### Computed values of band gaps across crystals that contain oxygen

Calculations with PBEsol in GPAW 26.7.0 were carried out for 12 crystals that contain oxygen. The table gives the resulting band gaps. The atomic positions and cell parameters were fixed at the result of a preceding relaxation with PBE. The column for mean atomic mass is computed from the formula of each crystal and is independent of the method used.

<table>
<tr><th>crystal</th><th>structure</th><th>band gap (eV)</th><th>mean atomic mass (u)</th></tr>
<tr><td>Si3CO8</td><td>Fmm2</td><td>5.412</td><td>19</td></tr>
<tr><td>MgZn2O3</td><td>P6_3mc</td><td>1.236</td><td>34</td></tr>
<tr><td>Zr2HfO6</td><td>I4/mmm</td><td>3.283</td><td>51</td></tr>
<tr><td>TiWO5</td><td>Amm2</td><td>0.000</td><td>45</td></tr>
<tr><td>SrRuNO2</td><td>P4/mmm</td><td>0.000</td><td>47</td></tr>
<tr><td>Rb2Sn2O5</td><td>P4/mmm</td><td>0.000</td><td>54</td></tr>
<tr><td>Ba2SrZr3O9</td><td>P-3m1</td><td>3.097</td><td>52</td></tr>
<tr><td>ZrSi2GeO8</td><td>P2/m</td><td>1.374</td><td>29</td></tr>
<tr><td>Te2SO9</td><td>Cmmm</td><td>0.000</td><td>36</td></tr>
<tr><td>Nb2O5</td><td>I4/mmm</td><td>0.964</td><td>38</td></tr>
<tr><td>LuYO3</td><td>P-3m1</td><td>3.943</td><td>62</td></tr>
<tr><td>ReWMoO9</td><td>P2/m</td><td>0.000</td><td>51</td></tr>
</table>

With a mean atomic mass of 52 u, Ba2SrZr3O9 is close to ReWMoO9 (51 u). Their band gaps, however, are clearly different: 3.097 eV for Ba2SrZr3O9 and 0.000 eV for ReWMoO9. In this table, the band gap shows no clear dependence on the mean atomic mass.

The band gaps obtained with PBEsol tend to be smaller than those found by measurement.